Calculations with PET-MAD-S 1.6 in UPET 0.3.1 supplied the formation energy, elastic constant C44 and Young's modulus for the 12 crystals that contain aluminium listed here.

```
crystal          structure  formation energy (eV/atom)  C44 (GPa)  Young's modulus (GPa)
NaAlTe2              I-42d                       -0.85         13                  21.46
Al2Pd         antifluorite                       -0.62         31                  82.51
Al3Ga4Sb3As4           R3m                       -0.37         31                  85.96
Al2GaBiAs2           I-4m2                       -0.30         46                  86.03
Al2Ga3SbAs4            R3m                       -0.42         34                  93.01
NbAl5               P6_322                       -0.24         66                 129.89
ZnAl4Pd               R-3m                       -0.35         51                 130.88
AlGaBAs3              P3m1                       -0.19         46                 131.57
Al3In3PN5             P3m1                       -0.61         44                 150.73
TaAl6W              P4/mmm                       -0.29         96                 221.10
Y2ScAlN4               R3m                       -1.76        122                 263.41
Nb3Al3C5          P6_3/mmc                       -0.44        161                 333.38
```

There is a general tendency for the elastic constant C44 to be higher where the Young's modulus is higher. The tendency does not hold everywhere. For Al3In3PN5, the Young's modulus is 150.73 GPa, above the 129.89 GPa of NbAl5, but the elastic constant C44 of Al3In3PN5, 44 GPa, is lower than that of NbAl5, 66 GPa. The highest Young's modulus in the table belongs to Nb3Al3C5 (333.38 GPa), the lowest to NaAlTe2 (21.46 GPa).